## Overview of crystals of space group C2/c with calculated formation energy and minimum optical phonon frequency

This table gives calculated values, not measured ones: the formation energy and minimum optical phonon frequency of 9 crystals of space group C2/c, obtained with PET-MAD-S 1.6 in UPET.

```
crystal   formation energy (eV/atom)  min. optical phonon at Γ (cm⁻¹)
ScAlGaN3                      -1.245                            148.1
HfTaVC3                       -0.786                             72.8
BaTiS4                        -1.582                             49.8
InAuS3                        -0.347                             36.6
Sn3TeSe2                      -0.360                            -52.3
CsReN2F2                      -1.249                            -89.7
Ge3TeSe2                      -0.082                           -108.1
HfTaWC3                       -0.574                           -138.5
YScGaN3                       -1.360                           -246.8
```

The formation energy ranges from -1.582 eV/atom for BaTiS4 to -0.082 eV/atom for Ge3TeSe2. We find no clear link between the formation energy and the minimum optical phonon frequency in this set. The 3 crystals that contain nitrogen have a mean formation energy of -1.285 eV/atom, the others a mean of -0.622 eV/atom. Where the table shows a negative phonon frequency, the calculation has produced an imaginary frequency. This tells us that the structure is unstable in its present form.